**Computed density and mean nearest-neighbour distance of crystals with the Heusler structure that contain cobalt**

This table collects calculated density and mean nearest-neighbour distance for 15 crystals with the Heusler structure that contain cobalt. The method throughout is PET-OMat-S, and the program is UPET 0.3.1. The mean atomic mass listed here follows from the formula alone and is not an output of the calculations.

\begin{tabular}{lrrr}
\hline
crystal & density (g/cm³) & mean atomic mass (u) & mean nearest-neighbour distance (Å) \\
\hline
Ta2CoW & 15.84 & 151.2 & 2.7406 \\
Ta2CoMo & 13.69 & 129.2 & 2.7308 \\
CoRu2Sn & 10.68 & 94.9 & 2.6762 \\
In2CoCu & 9.09 & 88.0 & 2.7542 \\
MnCoSn2 & 9.39 & 87.8 & 2.7220 \\
ZrCo2Sn & 8.72 & 82.0 & 2.7266 \\
FeCoPd2 & 9.88 & 81.9 & 2.6146 \\
AlCoAg2 & 8.27 & 75.4 & 2.6997 \\
TiCo2Sn & 8.39 & 71.1 & 2.6347 \\
Ga2CoCu & 8.50 & 65.5 & 2.5520 \\
Ti2FeCo & 6.70 & 52.6 & 2.5689 \\
MnAlCo2 & 7.22 & 49.9 & 2.4615 \\
Al2CoCu & 5.91 & 44.1 & 2.5253 \\
Al2FeCo & 6.00 & 42.2 & 2.4752 \\
BeCo2Si & 6.69 & 38.7 & 2.3204 \\
\hline
\end{tabular}

The mean nearest-neighbour distance ranges from 2.3204 Å for BeCo2Si to 2.7542 Å for In2CoCu. The mean nearest-neighbour distance and the mean atomic mass tend to go together here. Where the mean nearest-neighbour distance is larger, the mean atomic mass is mostly higher as well. One exception is ZrCo2Sn. Its mean nearest-neighbour distance is larger than that of CoRu2Sn (2.7266 Å against 2.6762 Å), yet its mean atomic mass is lower (82.0 u against 94.9 u). Consider Al2CoCu 2.5253 Å, Ga2CoCu 2.5520 Å, In2CoCu 2.7542 Å. Here one element moves down its group while the rest stay the same, and the mean nearest-neighbour distance increases each time.